This entry lists 14 films that contain oxygen together with their ionisation energy and electron affinity, which I obtained from optB88-vdW calculations in CP2K. Before these calculations I relaxed the structures with PBEsol.

| crystal | crystal structure | film | ionisation energy (eV) | electron affinity (eV) |
|---|---|---|---|---|
| LaYO3(11-20) | P3m1 | 5.7 Å | 4.062 | 1.66 |
| Rh2O3(0001) | R-3c | 4.6 Å | 5.145 | 5.10 |
| HfTeO(11-20) | P3m1 | 5.3 Å | 5.380 | 4.27 |
| Hf3Se2O4(100) | – | 8 Å, Se at the surface | 5.791 | 4.93 |
| Bi2O3(001) | P-42_1c | 5.5 Å | 6.726 | 4.28 |
| Al2O3(010) | Pbcn | 9.6 Å | 6.741 | 4.20 |
| ScInO3(001) | C2/m | 6.6 Å | 6.875 | 4.21 |
| TaAlO4(001) | – | 10 Å, O at the surface | 7.067 | 3.99 |
| Al2Si2O7(001) | C2/c | 13.2 Å | 7.122 | 2.25 |
| NbGaO4(001) | C2/m | 12.6 Å | 7.255 | 3.91 |
| TiGeO4(001) | P2_1/c | 4.9 Å | 7.343 | 4.90 |
| LiNbO3(11-20) | R3c | 7.7 Å | 7.415 | 4.50 |
| HfO2(100) | – | 8 Å, O at the surface | 7.486 | 3.35 |
| ZrTiO4(100) | Pmn2_1 | 7.8 Å | 7.577 | 3.70 |

ZrTiO4(100) has the highest ionisation energy in the table, 7.577 eV, and LaYO3(11-20) the lowest, 4.062 eV. In this set the electron affinity does not follow the ionisation energy in any clear way. I note that Al2Si2O7(001) and NbGaO4(001) share nearly the same ionisation energy (7.122 eV, 7.255 eV) but differ clearly in electron affinity (2.25 eV, 3.91 eV).